**Crystals of two elements: density, formation energy and minimum direct gap**

The density, formation energy and minimum direct gap given here for 9 crystals of two elements are computed values. They come from MS-B86bl calculations carried out with VASP 6.6.1.

| crystal | structure | density (g/cm³) | formation energy (eV/atom) | minimum direct gap (eV) |
|---|---|---|---|---|
| CdBr2 | fluorite | 5.20 | -0.4946 | 1.551 |
| SiSn | P3m1 | 4.42 | 0.1934 | 0.630 |
| BaBr2 | fluorite | 4.08 | -2.3150 | 5.407 |
| GaP | zinc blende | 4.08 | -0.4059 | 2.152 |
| GaP | wurtzite | 4.04 | -0.3979 | 1.646 |
| SiGe | P3m1 | 3.90 | 0.0337 | 1.076 |
| CaBr2 | fluorite | 3.48 | -1.9875 | 4.600 |
| SiC | P3m1 | 3.18 | -0.2767 | 3.045 |
| SrS3 | Aea2 | 2.84 | -1.0182 | 1.672 |

The formation energy of SiSn is the highest in this set, at 0.1934 eV/atom. At the other end, BaBr2 has a formation energy of -2.3150 eV/atom. Minimum direct gap and formation energy tend to move in opposite directions. Where the minimum direct gap is larger, the formation energy is usually lower. Compare SiC with CdBr2. The minimum direct gap is 3.045 eV for SiC and 1.551 eV for CdBr2. The formation energy, however, is -0.2767 eV/atom for SiC and -0.4946 eV/atom for CdBr2, so that of SiC is higher. Of the crystals listed, 3 contain bromine. These have a mean formation energy of -1.5990 eV/atom, compared with -0.3119 eV/atom for the remainder.